Density of states near the Fermi level and surface energy: films with (11-20) faces that contain silicon

This table holds calculated density of states near the Fermi level and surface energy for 7 films with (11-20) faces that contain silicon. The method is PBE, and the program is CP2K 2026.2.

```
crystal,crystal structure,film,DOS within 0.2 eV of the Fermi level (states/eV per atom),surface energy (J/m²)
HfSi(11-20),NiAs type,5.6 Å,1.05,1.831
WSiN2(11-20),P3m1,8.7 Å,0.10,1.776
SiGeC(11-20),P3m1,8.3 Å,0.33,0.736
ZrNbSi2(11-20),R-3m,3.7 Å,0.55,1.800
Si2Ge3C3(11-20),P3m1,8.2 Å,0.26,0.704
Co2NiSi6(11-20),P-3m1,5.7 Å,0.54,1.620
TaNbSi(11-20),P3m1,5.0 Å,0.87,1.920
```

Crystals with a higher surface energy mostly have a higher density of states near the Fermi level too. Compare WSiN2(11-20) and SiGeC(11-20). The surface energy of WSiN2(11-20) is higher, 1.776 J/m² against 0.736 J/m², but its density of states near the Fermi level is lower: 0.10 states/eV per atom against 0.33 states/eV per atom. The surface energy ranges from 0.704 J/m² for Si2Ge3C3(11-20) up to 1.920 J/m² for TaNbSi(11-20). WSiN2(11-20) and ZrNbSi2(11-20) have nearly the same surface energy, 1.776 J/m² and 1.800 J/m², but clearly different densities of states near the Fermi level: 0.10 states/eV per atom against 0.55 states/eV per atom.